For 14 crystals with the zinc-blende structure, I calculated the lattice parameter a and minimum direct gap with optB88-vdW in SIESTA 5.4.2, and the results are in the table below. The mean atomic mass in the table is not a calculated result. It follows directly from the formula.

```
crystal  mean atomic mass (u)  a (Å)  minimum direct gap (eV)
CdTe                      120   6.61                     0.51
ZnTe                       96   6.15                     0.95
SiSn                       73   6.11                     0.15
InP                        73   5.99                     0.37
CdS                        72   5.93                     1.07
ZnSe                       72   5.78                     1.14
AlAs                       51   5.76                     1.84
SrO                        52   5.60                     3.37
SnC                        65   5.14                     0.52
ZrC                        52   5.10                     0.61
HfC                        95   5.04                     0.31
BAs                        43   4.86                     3.36
ZnO                        41   4.60                     0.91
BP                         21   4.60                     3.49
```

Crystals with a higher mean atomic mass mostly have a larger lattice parameter a as well, though not in every case. HfC doesn't follow this. Its mean atomic mass is higher than that of AlAs (95 u against 51 u), yet its lattice parameter a, 5.04 Å, is smaller than the 5.76 Å of AlAs.